What follows are calculated band gap, lattice parameter a and formation energy for 8 crystals with the spinel structure. I did the calculations in VASP 6.6.1 at the PW91 level.

| crystal | band gap (eV) | a (Å) | formation energy (eV/atom) |
|---|---|---|---|
| MgAl2O4 | 5.19 | 8.160 | -3.10 |
| MgSc2O4 | 3.83 | 8.807 | -3.39 |
| MgGa2O4 | 3.13 | 8.450 | -2.21 |
| Mg2SnO4 | 1.92 | 8.659 | -2.35 |
| MgIn2O4 | 1.86 | 9.045 | -1.96 |
| MnCr2O4 | 0.54 | 8.504 | -1.85 |
| Zn2SnO4 | 0.41 | 8.761 | -1.48 |
| VCr2O4 | 0.00 | 8.462 | -1.87 |

As far as I can see, formation energy tends to drop as band gap rises in this set. Compare MgAl2O4 with MgSc2O4. The band gap of MgAl2O4 is 5.19 eV, that of MgSc2O4 3.83 eV, but the formation energy of MgAl2O4, -3.10 eV/atom, is higher than that of MgSc2O4, -3.39 eV/atom. Of all the crystals here, Zn2SnO4 has the highest formation energy, -1.48 eV/atom, and MgSc2O4 the lowest formation energy, -3.39 eV/atom. I would expect the measured band gaps to be larger, since PW91 usually underestimates them.